MACE calculations with MACE-MPA-0 gave the mean nearest-neighbour distance and surface energy of the 15 films with (100) faces tabulated below.

```
crystal        crystal structure    film  mean nearest-neighbour distance (Å)  surface energy (J/m²)
SnSiO4(100)               Pmn2_1   4.4 Å                               1.7424                   1.27
ZrSi3O8(100)                Cmmm   8.9 Å                               1.7878                   0.92
CoSbO4(100)                I-4m2   5.9 Å                               1.9280                   0.70
ZnSnO3(100)                 C2/m  19.0 Å                               1.9858                   0.67
MgZnO2(100)                 Pmmn   7.6 Å                               2.0663                   1.71
ScBS3(100)                 I-4m2   5.1 Å                               2.0805                   0.79
Nb3B2(100)                P4/mbm   9.2 Å                               2.1604                   2.65
VCoCu(100)                  I4mm   6.0 Å                               2.3208                   2.20
Co3PdGe4(100)               C2/m  11.6 Å                               2.4032                   1.80
Si2Pb3C(100)               I-4m2   6.2 Å                               2.4407                   0.22
Al2CuPt(100)                P2_1   9.5 Å                               2.4916                   1.53
Ni3Sn(100)                  Pmmn   8.4 Å                               2.5729                   1.54
NbAs(100)                 I4_1md   8.6 Å                               2.5892                   2.07
In4NiAg(100)                I422  10.0 Å                               2.7199                   0.47
KCdSb(100)                P4/nmm   9.6 Å                               3.1293                   0.37
```

The mean nearest-neighbour distance ranges from 1.7424 Å for SnSiO4(100) to 3.1293 Å for KCdSb(100). The mean nearest-neighbour distance and the surface energy show no clear relation in this table.